### Films with (001) faces: band gap and electron affinity

This table contains calculated values of band gap and electron affinity for 7 films with (001) faces. All calculations were done in CP2K using PBE+D3(BJ).

| crystal | crystal structure | film | band gap (eV) | electron affinity (eV) |
|---|---|---|---|---|
| SrCuO2(001) | Cmcm | 7.8 Å | 0.62 | 3.3 |
| CsGaS2(001) | C2/c | 8.3 Å | 2.56 | 2.7 |
| MgO(001) | rock salt | 8.5 Å | 3.61 | 1.6 |
| TeO2(001) | P4_32_12 | 9.3 Å | 2.14 | 3.3 |
| AlInO3(001) | C2/m | 11.7 Å | 0.91 | 5.6 |
| GeSn(001) | Pmma | 6.3 Å, H-capped | 0.61 | 4.4 |
| SrS(001) | rock salt | 12.0 Å | 2.88 | 1.6 |

The largest band gap in the table is that of MgO(001), 3.61 eV, and the smallest is that of GeSn(001), 0.61 eV. The band gap and the electron affinity tend to change in opposite directions: crystals with a larger band gap mostly have a smaller electron affinity. This does not hold for AlInO3(001) and SrCuO2(001): AlInO3(001) has the larger band gap of the two, 0.91 eV compared with 0.62 eV, while its electron affinity of 5.6 eV is larger than the 3.3 eV of SrCuO2(001).